Mean nearest-neighbour distance and density of crystals of three elements

Here are the mean nearest-neighbour distance and density for 8 crystals of three elements. All values were calculated with SevenNet-0, using SevenNet 0.13.0.

| crystal | mean nearest-neighbour distance (Å) | density (g/cm³) |
|---|---|---|
| Y2Zr3Al3 (Amm2) | 2.9708 | 4.90 |
| AlAsO4 (P3_121) | 1.7156 | 3.17 |
| CaZrSb2 (R-3m) | 3.0209 | 5.45 |
| TiNbCu4 (F-43m) | 2.5614 | 8.16 |
| YMnO3 (P6_3/mmc) | 2.0208 | 4.88 |
| AlAgSe2 (P-4m2) | 2.5013 | 4.79 |
| Mn2CdO4 (I4_1/a) | 2.0064 | 5.44 |
| Na2FeO3 (Cmc2_1) | 1.9813 | 2.82 |

On the whole, the mean nearest-neighbour distance tends to be larger where the density is higher. Mn2CdO4 and AlAgSe2 go against this. The density of Mn2CdO4 is higher (5.44 g/cm³ against 4.79 g/cm³), but its mean nearest-neighbour distance is smaller than that of AlAgSe2 (2.0064 Å against 2.5013 Å).

TiNbCu4 has the highest density in the table, 8.16 g/cm³, and Na2FeO3 the lowest, 2.82 g/cm³. The density is almost the same for Y2Zr3Al3 and YMnO3, 4.90 g/cm³ and 4.88 g/cm³, while the mean nearest-neighbour distance differs clearly, 2.9708 Å against 2.0208 Å.